The following table presents the mean nearest-neighbour distance and band gap of 15 crystals that contain rubidium, as calculated with r2SCAN using the unnamed plane-wave code. The mean atomic mass given in the table is not a result of the calculations. It follows directly from the chemical formula.

\begin{tabular}{lrrrr}
\hline
crystal & structure & mean atomic mass (u) & mean nearest-neighbour distance (Å) & band gap (eV) \\
\hline
RbWO3 & cubic perovskite & 63 & 2.148 & 0.0 \\
RbYb2TlSe2S2 & R3m & 107 & 2.904 & 0.0 \\
RbLuTi2O6 & Amm2 & 45 & 1.994 & 2.8 \\
RbAgB2F8 & Amm2 & 31 & 1.613 & 4.3 \\
Rb3K3Bi2 & P-6m2 & 99 & 3.691 & 0.3 \\
RbCOF3 & P2\_1/c & 28 & 1.595 & 7.2 \\
RbK2Bi & Heusler & 93 & 3.762 & 0.8 \\
Rb2OsBr6 & Fm-3m & 93 & 2.765 & 0.0 \\
Rb2PbO2 & P2\_12\_12\_1 & 82 & 2.407 & 2.8 \\
RbCa2Nb3O10 & P4/mmm & 38 & 2.061 & 2.1 \\
Rb2SnCl6 & Fm-3m & 56 & 2.704 & 3.0 \\
Rb2KNb3O9 & P3m1 & 42 & 2.066 & 2.9 \\
Rb2ZrCl6 & Fm-3m & 53 & 2.726 & 4.0 \\
Rb2PdC2 & P-3m1 & 60 & 2.166 & 1.7 \\
Rb2Se & antifluorite & 83 & 3.485 & 2.2 \\
\hline
\end{tabular}

The band gap and the mean atomic mass vary largely in opposite directions: a larger band gap usually coincides with a lower mean atomic mass. A counterexample is provided by Rb2SnCl6 and RbCa2Nb3O10. With a band gap of 3.0 eV, Rb2SnCl6 exceeds the 2.1 eV of RbCa2Nb3O10 in this respect, yet its mean atomic mass is higher: 56 u, as opposed to 38 u for RbCa2Nb3O10.